Point defects in crystals that contain indium: distance to the site's neighbours and change in volume per atom

Below you will find 10 point defects in crystals that contain indium, each with its distance to the site's neighbours and change in volume per atom as calculated in SevenNet with SevenNet-l3i5+D3(BJ).

| crystal | crystal structure | defect | mean distance to neighbours (Å) | change in volume (%) |
|---|---|---|---|---|
| Ga3InP4 | P-43m | 25% Si | 2.4552 | 2.381 |
| AlGaInAs3 | P3m1 | Pb-doped, cell of 24 atoms | 2.7218 | 1.256 |
| Al2In5P7 | R3m | Hg-doped, cell of 42 atoms | 2.5673 | 0.850 |
| Ga3InSe4 | P3m1 | 6.25% Sb, −1% biaxial strain in the (0001) plane | 2.8098 | 0.811 |
| Al4In3As4P3 | R3m | Si-doped, cell of 56 atoms | 2.5119 | 0.419 |
| GaInO3 | P6_3/mmc | 16.7% Ge | 1.8814 | 0.305 |
| GaInSe2 | P-6m2 | 12.5% Ge | 2.5249 | -0.117 |
| AlInBi2 | P-4m2 | Ga-doped, cell of 32 atoms | 2.7516 | -0.132 |
| Ga4In3As2P5 | Cm | S-doped, cell of 28 atoms | 2.5169 | -0.309 |
| InSe | R3m | Al-doped, cell of 28 atoms | 2.4983 | -1.342 |

Of the crystals in the table, Ga3InSe4 with 6.25% Sb has the largest distance to the site's neighbours (2.8098 Å) and GaInO3 with 16.7% Ge the smallest distance to the site's neighbours (1.8814 Å). If you sort the crystals by distance to the site's neighbours, the change in volume per atom jumps around without any clear trend.